In this round I calculated density of states near the Fermi level and Fermi velocity for 13 crystals that contain copper using CP2K 2026.2 with PBEsol, and I list the values here.

| crystal | structure | DOS within 0.2 eV of the Fermi level (states/eV per atom) | mean Fermi velocity (×10⁵ m/s) |
|---|---|---|---|
| ZnCuPt2 | Heusler | 0.18 | 9.34 |
| Cu2AgSn | F-43m | 0.22 | 12.01 |
| CuAgAuSn | F-43m | 0.22 | 11.15 |
| Al2Cu | P-3m1 | 0.26 | 9.52 |
| Cu3Au | Pmm2 | 0.31 | 8.46 |
| MnCu2 | Immm | 0.35 | 6.21 |
| Al2CoCu | P4mm | 0.41 | 4.66 |
| AlNiCuMo | P4mm | 0.50 | 4.84 |
| AlNiCu2 | R-3m | 0.60 | 4.42 |
| AlNiCuIr | P4mm | 0.67 | 3.16 |
| Cu2AgRh | Pmm2 | 0.76 | 3.71 |
| NbCoCuAg | Pmmm | 0.85 | 3.56 |
| NiCuRu | Imm2 | 1.49 | 2.10 |

- I find the highest density of states near the Fermi level for NiCuRu, at 1.49 states/eV per atom, and the lowest density of states near the Fermi level for ZnCuPt2, at 0.18 states/eV per atom.
- On the whole, a lower Fermi velocity is mostly found in the crystals whose density of states near the Fermi level is higher.
- The trend does not hold for Cu2AgSn and ZnCuPt2. Although the density of states near the Fermi level of Cu2AgSn is higher (0.22 states/eV per atom compared with 0.18 states/eV per atom), its Fermi velocity of 12.01 ×10⁵ m/s is higher than the 9.34 ×10⁵ m/s of ZnCuPt2.